**Elastic constant C12, lattice parameter a, Poisson's ratio and elastic constant C13 of crystals of space group R-3 that contain oxygen**

Using the unnamed code with PBE, the elastic constant C12, lattice parameter a, Poisson's ratio and elastic constant C13 were calculated for 9 crystals of space group R-3 that contain oxygen, and the results are collected in the table below.

| crystal | C12 (GPa) | a (Å) | Poisson's ratio | C13 (GPa) |
|---|---|---|---|---|
| TlSbO3 | 46.5 | 5.409 | 0.26 | 2 |
| LiNbO3 | 99.8 | 5.245 | 0.32 | 17 |
| NaSbO3 | 84.3 | 5.389 | 0.29 | 22 |
| NaNbO3 | 91.4 | 5.384 | 0.29 | 27 |
| Al3GaO6 | 130.6 | 4.926 | 0.25 | 68 |
| Ga2O3 | 138.1 | 5.093 | 0.29 | 73 |
| MgCuO3 | 118.3 | 5.065 | 0.31 | 94 |
| MgCoO3 | 135.6 | 4.944 | 0.29 | 98 |
| TiNiO3 | 159.2 | 5.063 | 0.31 | 113 |

When the crystals are compared, those with a larger lattice parameter a usually show a lower elastic constant C12, though there may be exceptions. Ga2O3 departs from this tendency: its lattice parameter a is larger than that of Al3GaO6 (5.093 Å against 4.926 Å), yet its elastic constant C12 is higher (138.1 GPa against 130.6 GPa). Among these crystals, the lattice parameter a is largest for TlSbO3 (5.409 Å) and smallest for Al3GaO6 (4.926 Å).